In the unnamed code, with PBE, the maximum shift of a host atom and defect formation energy were calculated for 15 indium interstitials, and the table reports the results.

| crystal | crystal structure | defect | max. shift of a host atom (Å) | defect formation energy (eV) |
|---|---|---|---|---|
| ScGa2InSe6 | P-3m1 | In interstitial, cell of 41 atoms | 3.8 | −1.19 |
| In2CuO4 | spinel | In interstitial, cell of 29 atoms | 0.9 | −1.62 |
| GaInN2 | R3m | In interstitial, cell of 29 atoms | 2.1 | 5.96 |
| In3Cu5O4 | P2 | In interstitial, cell of 25 atoms | 1.3 | 0.35 |
| InAlN2 | Cm | In interstitial, cell of 37 atoms | 1.3 | 7.65 |
| Ga3InCd2O8 | R-3m | In interstitial, cell of 29 atoms | 1.8 | 4.98 |
| In5BN6 | Cm | In interstitial, cell of 37 atoms | 2.2 | 3.66 |
| In4As3P | Cmm2 | In interstitial, cell of 33 atoms | 0.4 | 2.36 |
| In2Ag | I4/mcm | In interstitial, cell of 25 atoms | 1.1 | 1.28 |
| AlIn6 | C2/m | In interstitial, cell of 36 atoms | 0.6 | 0.62 |
| GaIn3N4 | P-43m | In interstitial, cell of 33 atoms | 2.2 | 5.63 |
| InGaZnO4 | R3m | In interstitial, +0.8% biaxial strain in the (0001) plane, cell of 29 atoms | 2.6 | 4.98 |
| GaInO3 | R-3 | In interstitial, cell of 41 atoms | 0.5 | 5.61 |
| AlInO3 | R3m | In interstitial, cell of 36 atoms | 2.4 | 5.69 |
| GaInCu2Te4 | I-4 | In interstitial, cell of 33 atoms | 2.3 | 1.80 |

No clear link between the defect formation energy and the maximum shift of a host atom appears among these crystals.